## Computed maximum shift of a host atom, defect formation energy and gap between filled and empty levels of point defects in crystals that contain zirconium

Using VASP 6.6.1 with r2SCAN+D3(BJ), I obtained maximum shift of a host atom, defect formation energy and gap between filled and empty levels for 9 point defects in crystals that contain zirconium. These are listed in the table.

| crystal | crystal structure | defect | max. shift of a host atom (Å) | defect formation energy (eV) | gap between filled and empty levels (eV) |
|---|---|---|---|---|---|
| ZrHfSe2S2 | Pm | H interstitial, cell of 25 atoms | 0.145 | 0.9 | 0.00 |
| ZrSe2 | CdI2 type | Cu interstitial, cell of 28 atoms | 0.055 | 0.4 | 0.00 |
| ZrTe5 | Cmcm | Zr interstitial, cell of 37 atoms | 0.425 | 3.1 | 0.00 |
| ZrHf3Se3S5 | Pm | Se vacancy (site 3 of 3), cell of 35 atoms | 0.371 | 3.7 | 0.00 |
| ZrHf2Se2S4 | C2/m | Hf interstitial, cell of 28 atoms | 0.125 | -1.3 | 0.00 |
| ZrSnSe4 | P-3m1 | Li interstitial, cell of 25 atoms | 0.153 | -1.9 | 0.00 |
| ZrTiSe2S2 | P3m1 | Zr vacancy, cell of 23 atoms | 1.123 | 6.9 | 0.47 |
| ZrSnSeS3 | P3m1 | S vacancy (site 2 of 3), cell of 23 atoms | 0.673 | 2.1 | 0.70 |
| Zr2HfS6 | P-3m1 | O interstitial, cell of 37 atoms | 0.919 | -1.2 | 0.94 |

I find the largest maximum shift of a host atom for the Zr vacancy in ZrTiSe2S2 (1.123 Å) and the smallest for the Cu interstitial in ZrSe2 (0.055 Å). As a rule, the gap between filled and empty levels is larger where the maximum shift of a host atom is larger, though not in every case. This does not hold for the Zr vacancy in ZrTiSe2S2 and the S vacancy in ZrSnSeS3. Although the Zr vacancy in ZrTiSe2S2 has the larger maximum shift of a host atom (1.123 Å against 0.673 Å), its gap between filled and empty levels of 0.47 eV is smaller than that of the S vacancy in ZrSnSeS3, 0.70 eV. Among the entries, 6 crystals contain sulfur. Their mean maximum shift of a host atom comes to 0.559 Å, while the remaining crystals give 0.211 Å. The defects are neutral, and their energies are for atoms exchanged with the pure elements.